## Computed mean nearest-neighbour distances for crystals of space group P3m1 that contain silver

The values in this table come from PET-OMat-S calculations in UPET 0.3.1 and cover the mean nearest-neighbour distances of 10 crystals of space group P3m1 that contain silver. The mean atomic mass column derives from the formula of each crystal, not from the calculations.

```
crystal	mean atomic mass (u)	mean nearest-neighbour distance (Å)
In2Ag2Bi	130.9	2.948
AlAgS2	49.7	2.427
LiAg	57.4	2.748
InAg	111.3	2.973
Co3CuAg2	76.0	2.556
Al2AgAuS4	60.9	2.406
InCoAgPd	97.0	2.712
CuAgBr2	82.8	2.523
AgPd	107.1	2.824
Li3Ag5	70.0	2.802
```

The mean nearest-neighbour distance ranges from 2.406 Å for Al2AgAuS4 to 2.973 Å for InAg. The table shows a tendency for the mean atomic mass to increase along with the mean nearest-neighbour distance.

LiAg departs from this tendency: its mean nearest-neighbour distance is larger than that of CuAgBr2 (2.748 Å against 2.523 Å), yet its mean atomic mass is lower (57.4 u against 82.8 u). Another exception involves Li3Ag5 and InCoAgPd. The mean nearest-neighbour distance of Li3Ag5 is larger than that of InCoAgPd, at 2.802 Å versus 2.712 Å, but its mean atomic mass of 70.0 u is lower than the 97.0 u of InCoAgPd. For AgPd and Li3Ag5, the mean atomic mass differs clearly (107.1 u and 70.0 u), although the mean nearest-neighbour distance is nearly the same (2.824 Å and 2.802 Å).